Computed transverse speed of sound, elastic constant C11, Poisson's ratio and longitudinal speed of sound for a set of crystals that contain nickel

Each of the 11 crystals that contain nickel in this table has its transverse speed of sound, elastic constant C11, Poisson's ratio and longitudinal speed of sound from an EAM calculation run in LAMMPS.

| crystal | structure | transverse speed of sound (km/s) | C11 (GPa) | Poisson's ratio | longitudinal speed of sound (km/s) |
|---|---|---|---|---|---|
| NiCu2Ag | P4/mmm | 1.597 | 127.14 | 0.40 | 3.95 |
| NiAg | P4/mmm | 1.987 | 188.42 | 0.37 | 4.32 |
| FeNiPd2 | P4/mmm | 2.220 | 210.68 | 0.36 | 4.79 |
| Co3NiPd4 | R-3m | 2.401 | 279.93 | 0.35 | 5.02 |
| Ni4PdPt2 | R3m | 2.042 | 255.67 | 0.35 | 4.26 |
| FeNi3Pd2 | P4mm | 2.264 | 220.63 | 0.35 | 4.72 |
| FeCo2Ni | I-4m2 | 2.567 | 193.38 | 0.34 | 5.24 |
| FeNi2Pd | R3m | 2.344 | 239.82 | 0.34 | 4.78 |
| Ni2Pd | I4/mmm | 2.326 | 239.54 | 0.34 | 4.72 |
| Co3Ni4Cu | P3m1 | 2.804 | 279.58 | 0.31 | 5.37 |
| CoNiCu | P3m1 | 2.810 | 275.93 | 0.30 | 5.28 |

In most rows, longitudinal speed of sound and transverse speed of sound move together: a higher longitudinal speed of sound usually comes with a higher transverse speed of sound. The rule does not hold for every pair. FeNiPd2 has a higher longitudinal speed of sound than Ni2Pd (4.79 km/s against 4.72 km/s), yet a lower transverse speed of sound (2.220 km/s against 2.326 km/s). No other crystal in the table reaches the transverse speed of sound of CoNiCu, 2.810 km/s, and none falls below that of NiCu2Ag, 1.597 km/s.